Volume per atom and density of crystals that contain gold

Below are 16 crystals that contain gold. For each, volume per atom and density were computed with r2SCAN in the unnamed plane-wave code.

```
crystal,structure,volume per atom (Å³),density (g/cm³)
La2CuAu,P4/mmm,25.56,8.74
InAu2Pd,I-4m2,17.47,14.62
Au9HgSn2,C2,18.81,16.26
NaAuO,Cmme,18.48,7.07
LiAu2Sb2,I4/mmm,25.03,8.55
Au7Pt,Fm-3m,17.20,18.99
LuAuGe,P6_3mc,19.93,12.34
In7Au4Sn,P-43m,23.76,9.96
AuSn2Sb2,C222,26.43,8.52
InAuO,Cmme,20.33,8.92
Cu5Au5Sn2,P2_1,15.96,13.35
AlIn3Au2Sb6,C222,32.05,6.46
CuAuSn,I4/mmm,18.09,11.60
CuAu,P4/mmm,14.53,14.89
AgAu2Pd,F-43m,16.86,14.98
Nb3Au,Pm-3n,17.75,11.12
```

Volume per atom and density run in opposite directions, as a rule. A larger volume per atom mostly comes with a lower density. Au9HgSn2 and Cu5Au5Sn2 go against this. Au9HgSn2 has the larger volume per atom (18.81 Å³ against 15.96 Å³) but the higher density (16.26 g/cm³ against 13.35 g/cm³). The density of Au9HgSn2 exceeds that of Cu5Au5Sn2, though Au9HgSn2 has the larger volume per atom. Its atoms weigh 184.23 u on average, against 128.33 u. Since density is mean atomic mass divided by volume per atom, that is the whole reason.